This table covers 7 crystals that contain nitrogen. The columns give band gap, density and volume per atom, calculated with r2SCAN using the unnamed code. The mean atomic mass column is derived from the formula alone.

```
crystal  structure  mean atomic mass (u)  band gap (eV)  density (g/cm³)  volume per atom (Å³)
Ta2N         P-31m                   125            0.0             15.7                  13.3
TaN      NiAs type                    97            0.0             15.1                  10.7
Hf2N        rutile                   124            0.0             13.4                  15.4
BiN3         Fm-3m                    63            0.0              9.3                  11.2
B2AsN        I-42d                    28            2.4              4.9                   9.3
AlN      rock salt                    20            5.5              4.1                   8.2
Mg3MoN4     Pmn2_1                    28            3.5              3.6                  12.8
```

Where the mean atomic mass is higher, the volume per atom is usually larger too. The tendency does not hold for TaN and Mg3MoN4. TaN has a higher mean atomic mass (97 u vs. 28 u). Its volume per atom is nonetheless smaller (10.7 Å³ vs. 12.8 Å³). Hf2N has the largest volume per atom in the table, at 15.4 Å³. AlN has the smallest, at 8.2 Å³.